Below are 9 crystals of space group P3m1 that contain germanium. The lattice parameter a, minimum optical phonon frequency and elastic constant C44 shown for them are r2SCAN results from the unnamed code. The mean atomic mass is given by the composition. The calculations do not produce it.

```
crystal   a (Å)  mean atomic mass (u)  min. optical phonon at Γ (cm⁻¹)  C44 (GPa)
Si7GeC8    3.10                    23                              100     167.19
TaWGe      3.21                   146                               87      91.74
TaNbGe     3.36                   115                              132      78.59
Si7Ge5     3.90                    47                               52      50.49
Si4GeSn    4.01                    51                               64      49.33
Si2Ge3Sn   4.05                    65                               54      45.50
TiMoGe     3.15                    72                              138      44.88
Ge11Pb     4.06                    84                               28      35.34
GeSnPb4    4.71                   170                               19      13.51
```

Si7GeC8 has the highest elastic constant C44 here, 167.19 GPa. GeSnPb4 has the lowest, 13.51 GPa. Now compare the lattice parameter a with the elastic constant C44. Crystals whose lattice parameter a is larger mostly have a lower elastic constant C44. This is a tendency, not a strict rule. Compare Si7Ge5 with TiMoGe. The lattice parameter a is 3.90 Å for Si7Ge5 and 3.15 Å for TiMoGe. The elastic constant C44 is 50.49 GPa for Si7Ge5 and 44.88 GPa for TiMoGe. So here the trend breaks, since the elastic constant C44 of Si7Ge5 is higher. Now split the table. 3 crystals contain tin. Their mean elastic constant C44 is 36.11 GPa. The others average 78.04 GPa. The lattice parameter a of Si7GeC8 is 3.10 Å. That of TiMoGe is 3.15 Å, nearly the same. But their elastic constant C44 values, 167.19 GPa and 44.88 GPa, are clearly apart.